For 6 crystals of space group P3m1, the band gaps were calculated with LDA in Quantum ESPRESSO, and the results are collected in the table. All structures used here had previously been relaxed with r2SCAN+D3(BJ). The mean atomic mass follows from the formula alone and does not come from the calculations.

```
crystal,mean atomic mass (u),band gap (eV)
Al2SeS,41.25,1.13
Ga2SeS,62.62,1.00
In2SeS,85.17,0.38
TiWSe2S2,75.63,0.00
Re4Te3Se5,126.87,0.00
HfWSe2S2,97.40,0.00
```

Crystals with a higher mean atomic mass tend to have a smaller band gap. One counterexample is In2SeS, whose mean atomic mass of 85.17 u is higher than that of TiWSe2S2 (75.63 u), although its band gap, 0.38 eV, is larger than the 0.00 eV of TiWSe2S2. Along Al2SeS 1.13 eV, Ga2SeS 1.00 eV, In2SeS 0.38 eV, one element changes down a single group, and each step brings a smaller value of the band gap.